# A table of crystals that contain zirconium with their band gaps

The table below lists the band gaps of 7 crystals that contain zirconium, as calculated with PBEsol in ABINIT 10.8.3. The structures on which these results rest had been relaxed with r2SCAN beforehand. The mean atomic mass requires no calculation of the kind described above, since it is fixed by the formula.

| crystal | mean atomic mass (u) | band gap (eV) |
|---|---|---|
| ZrTeH2O6 (R-3) | 32 | 2.76 |
| ZrHfW2P4 (Pmm2) | 95 | 0.00 |
| BaSrZr2O6 (Cmcm) | 50 | 3.35 |
| ZrHf2O6 (P-3m1) | 60 | 3.47 |
| K2ZrMoO6 (P4/mmm) | 36 | 0.00 |
| ZrTa2Si6 (C222) | 69 | 0.00 |
| ZrHf3O8 (P-42m) | 63 | 4.39 |

For these crystals, knowing the band gap tells us little about the mean atomic mass. Band gaps calculated with PBEsol are usually smaller than measured ones. Calculations of this kind leave open whether every one of these crystals can be made, and some of them exist only on paper.